# Densities of states near the Fermi level across crystals that contain niobium

I ran LAK calculations in VASP 6.6.1 for 9 crystals that contain niobium. The table gives their densities of states near the Fermi level. Before these calculations, the structures were relaxed with PBEsol. Mean atomic mass needs no calculation here. The formula alone gives it.

```
crystal           mean atomic mass (u)  DOS within 0.2 eV of the Fermi level (states/eV per atom)
Ti2NbC2N (I4mm)                     38                                                      0.325
TiNb2MoN4 (P2/m)                    48                                                      0.253
ZrNb2MoN4 (P2/m)                    54                                                      0.268
HfNb2MoN4 (P2/m)                    65                                                      0.245
Hf2TiNbN4 (Pmmm)                    69                                                      0.379
Hf2Nb2WN5 (Immm)                    80                                                      0.389
HfNb2WN2 (P4mm)                     96                                                      0.721
Nb3In (Pm-3n)                       98                                                      1.383
Ta2NbW3 (Cmm2)                     168                                                      0.706
```

Crystals with a higher density of states near the Fermi level mostly have a higher mean atomic mass as well. It is a tendency, not a strict rule. Ti2NbC2N and HfNb2MoN4 go against this. Ti2NbC2N has the higher density of states near the Fermi level, 0.325 states/eV per atom against 0.245 states/eV per atom. Yet its mean atomic mass is lower, 38 u against 65 u. Only one element changes along TiNb2MoN4 0.253 states/eV per atom, ZrNb2MoN4 0.268 states/eV per atom, HfNb2MoN4 0.245 states/eV per atom, going down a group. The density of states near the Fermi level doesn't rise or fall all the way.